Below are the minimum direct gap and effective electron mass of 9 crystals that contain sulfur. They were calculated with r2SCAN+D4. The program was VASP 6.6.1. Before these calculations, the structures were relaxed with another method. That method was r2SCAN+D3(BJ).

```
crystal,structure,minimum direct gap (eV),electron mass (mₑ)
Bi4Te3S3,R3m,0.55,0.24
Bi3SbTe4S2,Cm,0.55,0.14
Sb2TeSeS,R3m,0.79,0.14
In6Se5S,Cm,0.89,0.13
InSbS,C2/m,1.60,0.20
In4SeS3,P1,1.92,0.30
BiSBr,Pnma,2.37,0.43
Al4Se3S,P3m1,2.71,0.49
HgH3CSO3,C2/c,3.51,0.65
```

Of the crystals in the table, 3 contain tellurium. For these, the minimum direct gap averages 0.63 eV. For the rest, it averages 2.17 eV. The table shows a tendency. The minimum direct gap mostly grows with the effective electron mass. Bi4Te3S3 and In6Se5S go against this tendency. The effective electron mass of Bi4Te3S3 is larger, at 0.24 mₑ against 0.13 mₑ. Yet its minimum direct gap is smaller, at 0.55 eV against 0.89 eV.